### Crystals of two elements and their calculated mean nearest-neighbour distance, formation energy and maximum zone-centre phonon frequency without LO shift

For 11 crystals of two elements, the mean nearest-neighbour distance, formation energy and maximum zone-centre phonon frequency without LO shift given below were obtained from PET-OMat-S calculations performed in UPET.

| crystal | mean nearest-neighbour distance (Å) | formation energy (eV/atom) | max. phonon at Γ, no LO shift (cm⁻¹) |
|---|---|---|---|
| Pd3Si2 (P-6m2) | 2.5023 | −0.38 | 397.9 |
| Ta3Te4 (C2/m) | 2.7928 | −0.21 | 203.3 |
| NiGe2 (fluorite) | 2.4795 | −0.17 | 198.6 |
| ZrW2 (cubic Laves) | 2.8655 | −0.13 | 257.0 |
| TaRe2 (I4/mmm) | 2.7409 | −0.10 | 194.3 |
| Na3In (Fm-3m) | 3.3976 | −0.07 | 141.2 |
| TaNb3 (P4/mmm) | 2.8728 | 0.00 | 207.0 |
| Ba2Ca5 (C2/m) | 3.9163 | 0.03 | 141.2 |
| CoCu (Amm2) | 2.4686 | 0.11 | 266.6 |
| ZnFe (CsCl type) | 2.5436 | 0.11 | 251.0 |
| Si5Sn2 (Imma) | 2.4465 | 0.11 | 496.5 |

For the majority of entries, a higher maximum zone-centre phonon frequency without LO shift is accompanied by a smaller mean nearest-neighbour distance. Comparing ZrW2 with NiGe2 gives a counterexample. The maximum zone-centre phonon frequency without LO shift of ZrW2 (257.0 cm⁻¹) exceeds that of NiGe2 (198.6 cm⁻¹), while the mean nearest-neighbour distance of ZrW2 (2.8655 Å) is larger than that of NiGe2 (2.4795 Å).